The table below lists the lattice parameters a of 9 crystals of space group P3m1 that contain arsenic, calculated with RPBE in SIESTA 5.4.2. Only the mean atomic mass stands apart from the calculated values, because it is determined by the formula.

```json
[
  {"crystal": "Al3SbAsP", "a (Å)": 4.147, "mean atomic mass (u)": 51},
  {"crystal": "Ga3SbAsP", "a (Å)": 4.192, "mean atomic mass (u)": 73},
  {"crystal": "AlIn2As3", "a (Å)": 4.326, "mean atomic mass (u)": 80},
  {"crystal": "Ga3SbAs2", "a (Å)": 4.261, "mean atomic mass (u)": 80},
  {"crystal": "In3Sb2As", "a (Å)": 4.662, "mean atomic mass (u)": 110},
  {"crystal": "Al3SbAs2", "a (Å)": 4.216, "mean atomic mass (u)": 59},
  {"crystal": "GaIn2As2P", "a (Å)": 4.291, "mean atomic mass (u)": 80},
  {"crystal": "In3As2P", "a (Å)": 4.388, "mean atomic mass (u)": 88},
  {"crystal": "Al2GaSbAs2", "a (Å)": 4.235, "mean atomic mass (u)": 66}
]
```

In the table, In3Sb2As has the largest lattice parameter a and Al3SbAsP the smallest, with values of 4.662 Å and 4.147 Å respectively. The table suggests that the lattice parameter a generally follows the mean atomic mass: crystals whose mean atomic mass is higher mostly have a lattice parameter a that is larger too. Ga3SbAsP is one case that doesn't fit. Its mean atomic mass of 73 u is higher than the 59 u of Al3SbAs2. Its lattice parameter a of 4.192 Å is smaller than the 4.216 Å of Al3SbAs2.